## Calculated electron affinity, band gap and ionisation energy of films with (100) faces

The table below lists the electron affinity, band gap and ionisation energy of 8 films with (100) faces, all calculated with r2SCAN in VASP. We took structures that had already been relaxed with LDA.

```
crystal	crystal structure	film	electron affinity (eV)	band gap (eV)	ionisation energy (eV)
NaAlSi(100)	P4/nmm	8.1 Å	3.22	0.2	3.4
SiSn(100)	Pmma	16.6 Å, H-capped	3.69	0.8	4.5
Al3As2P(100)	I-4m2	5.9 Å	5.10	0.6	5.7
GaTlSe2(100)	I4/mcm	7.8 Å	4.78	1.2	5.9
TiSnO4(100)	I-4m2	5.7 Å	4.04	2.5	6.6
SnO2(100)	I4_1/amd	8.0 Å	5.01	2.1	7.1
SiGeO4(100)	Pmn2_1	8.3 Å	5.23	1.9	7.1
ZrO2(100)	Pca2_1	7.8 Å	3.58	4.1	7.7
```

The band gap spans from 0.2 eV for NaAlSi(100) up to 4.1 eV for ZrO2(100). As a rule, though not without exceptions, a crystal with a higher ionisation energy in this table also has a larger band gap. Not every crystal fits, though. SiGeO4(100) has an ionisation energy of 7.1 eV against 6.6 eV for TiSnO4(100), but its band gap, at 1.9 eV, is smaller than the 2.5 eV of TiSnO4(100). Averaged over the 4 crystals that contain oxygen, the band gap is 2.6 eV. For the others it is 0.7 eV.